This table covers 7 crystals that contain barium. For each, it gives the formation energy, Debye temperature, band gap and elastic constant C13. We calculated them with HSE06 in the unnamed plane-wave code.

| crystal | structure | formation energy (eV/atom) | elastic Debye temperature (K) | band gap (eV) | C13 (GPa) |
|---|---|---|---|---|---|
| BaSr3Sb2O | I4mm | -1.725 | 241 | 1.37 | 21.3 |
| BaSr2CaSb2O | I4mm | -1.689 | 238 | 1.51 | 21.4 |
| BaCa3Sb2O | I4mm | -1.755 | 265 | 1.39 | 23.5 |
| BaMgAl3 | I-4m2 | -0.236 | 384 | 0.00 | 28.8 |
| BaAuSi2Ge | I4mm | -0.371 | 317 | 0.00 | 38.2 |
| Ba4CaO5 | I4/m | -2.589 | 327 | 3.52 | 49.6 |
| Ba2AgSbO6 | I4/m | -1.671 | 337 | 2.07 | 77.8 |

Crystals with a higher Debye temperature mostly have a higher elastic constant C13 as well. An exception is BaMgAl3. Its Debye temperature of 384 K is higher than the 327 K of Ba4CaO5. Its elastic constant C13 of 28.8 GPa is lower than the 49.6 GPa of Ba4CaO5. The elastic constant C13 is highest for Ba2AgSbO6, at 77.8 GPa. It is lowest for BaSr3Sb2O, at 21.3 GPa.

Calculations of this kind cannot tell whether each crystal can be made. Some of them are known only on paper.